Table of volume per atom and density for crystals that contain nitrogen

The volume per atom and density in this table belong to 12 crystals that contain nitrogen and result from calculations with r2SCAN in the unnamed plane-wave code. The mean atomic mass is not a result of the calculations. It follows directly from the formula.

```
crystal	mean atomic mass (u)	volume per atom (Å³)	density (g/cm³)
WN (P6_3/mmc)	99	10.107	16.25
TaN (NiAs type)	97	10.596	15.28
HfInN2 (P4/nmm)	80	12.174	10.96
HfInN2 (P4/mmm)	80	12.418	10.74
Zr2N (Pnnm)	65	16.136	6.74
InN (zinc blende)	64	15.618	6.85
Ga2In2AsN3 (R3m)	61	16.074	6.28
WMo7N8 (C2/m)	60	9.998	10.04
MoN (P6_3/mmc)	55	9.988	9.14
NbMoN2 (P-31m)	54	10.389	8.67
ZrTiN2 (P4/mmm)	42	10.923	6.35
ZrTiN2 (P-6m2)	42	10.786	6.43
```

Sort the table by density, and the mean atomic mass mostly increases along with it. Compare WMo7N8 and Zr2N: the density is 10.04 g/cm³ for WMo7N8 and 6.74 g/cm³ for Zr2N, while the mean atomic mass is 60 u and 65 u. So WMo7N8 has the higher density but a lower mean atomic mass. The larger volume per atom of Zr2N explains why it is less dense than WMo7N8 despite its heavier atoms. Each atom of Zr2N occupies 16.136 Å³, compared with 9.998 Å³ in WMo7N8. The mean density is 6.51 g/cm³ for the 3 crystals that contain zirconium and 10.47 g/cm³ for the rest. Of all entries, WN shows the highest density (16.25 g/cm³) and Ga2In2AsN3 the lowest (6.28 g/cm³).